This page gathers volume per atom and density for 7 crystals that contain zinc. None of these numbers are measured. They come from PBE calculations run in GPAW 26.7.0. The mean atomic mass in the table is not a calculated result. It follows directly from the formula. A calculated crystal is not always one that can be made. Some of the crystals here exist only on paper, and calculations like these cannot settle the question.

```
crystal              volume per atom (Å³)  mean atomic mass (u)  density (g/cm³)
MnZnAl9W (P-6m2)                     16.1                 45.58             4.70
Zn2Cd2GeSnO8 (Pmm2)                  12.7                 48.21             6.29
KZn4SbO3 (P-6m2)                     18.5                 52.26             4.70
Ca2ZnGe (Fmmm)                       24.0                 54.54             3.78
Zn4Cu4AsP3 (P-43m)                   15.8                 56.96             5.97
ZnCdTeSe (R3m)                       29.4                 96.09             5.42
ZnCuPd2Ir4B4 (P1)                    12.4                 96.16            12.89
```

Crystals with a larger volume per atom tend to have a lower density, though not in every case. An example that breaks the pattern: ZnCdTeSe (volume per atom 29.4 Å³, density 5.42 g/cm³) and MnZnAl9W (volume per atom 16.1 Å³, density 4.70 g/cm³). Although the volume per atom of ZnCdTeSe is larger, its density is higher.

Why is ZnCdTeSe denser than MnZnAl9W when its volume per atom is larger? The answer lies entirely in the masses. The atoms of ZnCdTeSe weigh 96.09 u on average, those of MnZnAl9W only 45.58 u. ZnCuPd2Ir4B4 comes out on top in density, at 12.89 g/cm³, while Ca2ZnGe sits at the bottom with 3.78 g/cm³.